### Computed volume per atom, density and basal-plane lattice thermal conductivity at 300 K for crystals that contain mercury

We ran PET-OMat-S+D3(BJ) calculations in UPET 0.3.1 for 8 crystals that contain mercury. The table shows the resulting volume per atom, density and basal-plane lattice thermal conductivity at 300 K. The column with mean atomic mass needs no calculation. The formula fixes it.

```
crystal     structure  volume per atom (Å³)  density (g/cm³)  mean atomic mass (u)  basal-plane lattice thermal conductivity at 300 K (W/(m K))
HgO            P3_221                16.847            10.67                   108                                                         1.19
Zn2HgS3           R3m                21.451             5.52                    71                                                         2.90
Zn3HgSeS3         R3m                21.720             5.47                    71                                                         3.38
Rb2HgO2        I4/mmm                24.746             5.42                    81                                                         1.21
Cu2HgGeTe4      I-42m                28.215             6.70                   114                                                         2.24
Zn2HgTe2Se      I-4m2                28.394             6.49                   111                                                         1.62
AlAgHg2Te4      I-42m                32.484             6.69                   131                                                         0.70
TlAgHg2Te4      I-42m                34.969             7.26                   153                                                         0.83
```

Zn3HgSeS3 has the highest basal-plane lattice thermal conductivity at 300 K, at 3.38 W/(m K). AlAgHg2Te4 has the lowest basal-plane lattice thermal conductivity at 300 K, at 0.70 W/(m K). A higher mean atomic mass tends to go with a lower basal-plane lattice thermal conductivity at 300 K. Cu2HgGeTe4 is an exception. Its mean atomic mass is higher than that of HgO (114 u against 108 u), but its basal-plane lattice thermal conductivity at 300 K is higher (2.24 W/(m K) against 1.19 W/(m K)). The 3 crystals that contain zinc have a mean basal-plane lattice thermal conductivity at 300 K of 2.63 W/(m K). For the others, the mean is 1.23 W/(m K).